Crystals that contain copper compared by densities of states near the Fermi level

The table lists the densities of states near the Fermi level of 18 crystals that contain copper, calculated with WC in FLEUR. Before these calculations, the structures were relaxed with r2SCAN. Mean atomic masses are taken from the formulas, not from the calculations.

| crystal | structure | DOS within 0.2 eV of the Fermi level (states/eV per atom) | mean atomic mass (u) |
|---|---|---|---|
| Al5Cu | P4/mmm | 0.40 | 33.08 |
| SrCu2O3 | Cmmm | 0.31 | 43.78 |
| KCu4S3 | P4/mmm | 0.49 | 48.68 |
| CoCu | CsCl type | 0.91 | 61.24 |
| Cu2Ge | P-62m | 0.30 | 66.57 |
| TiCuMo | P4/nmm | 0.53 | 69.12 |
| Ti2Nb2Cu5Ag | P4mm | 0.76 | 70.71 |
| MnCu2Sn | Cmcm | 0.51 | 75.19 |
| Cu3Sn | P6_3/mmc | 0.26 | 77.34 |
| BaCu2As2 | I4/mmm | 0.48 | 82.85 |
| Cu2AgSbSe4 | I-42m | 0.17 | 84.08 |
| In5Ni4Cu | P4/m | 0.37 | 87.24 |
| AlCuIr | Imma | 0.44 | 94.25 |
| AlCuAgPt | Pmmm | 0.36 | 98.37 |
| TiCuW | P4/nmm | 0.52 | 98.42 |
| Hf3Cu4Ge2 | P-62m | 0.32 | 103.88 |
| In4Cu | I4/mmm | 0.45 | 104.57 |
| CuW | P4/nmm | 0.56 | 123.69 |

CoCu and Cu2AgSbSe4 mark the two ends of the range in density of states near the Fermi level, with 0.91 states/eV per atom and 0.17 states/eV per atom. Compared crystal by crystal, density of states near the Fermi level and mean atomic mass follow no recognizable pattern. The mean density of states near the Fermi level is 0.60 states/eV per atom among the 3 crystals that contain titanium and 0.42 states/eV per atom among the others.